### Crystals with the rock-salt structure: elastic constant C12, lattice parameter a and shear modulus

Using MACE-MPA-0+D3(BJ) in MACE 0.3.16, we obtained the elastic constant C12, lattice parameter a and shear modulus of 11 crystals with the rock-salt structure. The table shows them.

```json
[
  {"crystal": "CaO", "C12 (GPa)": 57.16, "a (Å)": 4.785, "shear modulus (GPa)": 79},
  {"crystal": "SrO", "C12 (GPa)": 43.66, "a (Å)": 5.153, "shear modulus (GPa)": 61},
  {"crystal": "MgS", "C12 (GPa)": 46.95, "a (Å)": 5.142, "shear modulus (GPa)": 61},
  {"crystal": "CaS", "C12 (GPa)": 20.53, "a (Å)": 5.645, "shear modulus (GPa)": 41},
  {"crystal": "BaO", "C12 (GPa)": 39.20, "a (Å)": 5.543, "shear modulus (GPa)": 36},
  {"crystal": "SrS", "C12 (GPa)": 17.75, "a (Å)": 5.988, "shear modulus (GPa)": 35},
  {"crystal": "BaS", "C12 (GPa)": 18.72, "a (Å)": 6.399, "shear modulus (GPa)": 27},
  {"crystal": "BaSe", "C12 (GPa)": 17.28, "a (Å)": 6.600, "shear modulus (GPa)": 25},
  {"crystal": "KF", "C12 (GPa)": 11.59, "a (Å)": 5.350, "shear modulus (GPa)": 18},
  {"crystal": "RbF", "C12 (GPa)": 10.14, "a (Å)": 5.639, "shear modulus (GPa)": 14},
  {"crystal": "CsF", "C12 (GPa)": 13.98, "a (Å)": 6.027, "shear modulus (GPa)": 11}
]
```

The elastic constant C12 ranges from 10.14 GPa for RbF to 57.16 GPa for CaO. The elastic constant C12 largely follows the shear modulus. Crystals with a higher shear modulus mostly show a higher elastic constant C12.

CaS and BaO go against this trend. The shear modulus of CaS is higher (41 GPa against 36 GPa). Yet its elastic constant C12 is lower: 20.53 GPa against 39.20 GPa. The 3 crystals that contain oxygen have a mean elastic constant C12 of 46.67 GPa. The others have a mean of 19.62 GPa.